### Crystals that contain nitrogen: density and mean nearest-neighbour distance

This table covers 14 crystals that contain nitrogen. The density and mean nearest-neighbour distance shown for each were calculated with PBE, with the unnamed plane-wave code as the code.

```
crystal     structure  density (g/cm³)  mean nearest-neighbour distance (Å)
AlGa2N3          Imm2            5.068                                 1.92
ScAlGaInN4         Pm            4.961                                 1.98
ZrSn2N4            Pm            5.294                                 2.06
Ta2CN            Pmm2           14.337                                 2.24
Hf3TiN4          Imm2           11.756                                 2.23
AlIn2SbN4         I-4            5.908                                 2.04
YInN2          P4/mmm            6.850                                 2.41
TaNO           P2_1/c           10.747                                 2.03
AlBN2          Pmc2_1            3.340                                 1.67
GaInN2            R3m            6.352                                 2.02
NbCr2RuCN          Pm            8.029                                 1.97
HfNbN2           Ama2           11.053                                 2.23
TaWN2           P-3m1           15.479                                 2.21
Ga3AlN4         P-43m            5.284                                 1.93
```

The mean nearest-neighbour distance is largest for YInN2 (2.41 Å) and smallest for AlBN2 (1.67 Å). On the whole, the density goes up with the mean nearest-neighbour distance: where the mean nearest-neighbour distance is larger, the density is mostly higher too. The trend does not hold for ZrSn2N4 and NbCr2RuCN. The mean nearest-neighbour distance is 2.06 Å for ZrSn2N4 and 1.97 Å for NbCr2RuCN, while the density is 5.294 g/cm³ for ZrSn2N4, which is lower than the 8.029 g/cm³ of NbCr2RuCN. The same happens with YInN2 and TaWN2. The mean nearest-neighbour distance of YInN2, at 2.41 Å, is larger than the 2.21 Å of TaWN2, but the density of YInN2 is lower, at 6.850 g/cm³ against 15.479 g/cm³.

The densities may be slightly low, since PBE usually gives volumes slightly larger than measured.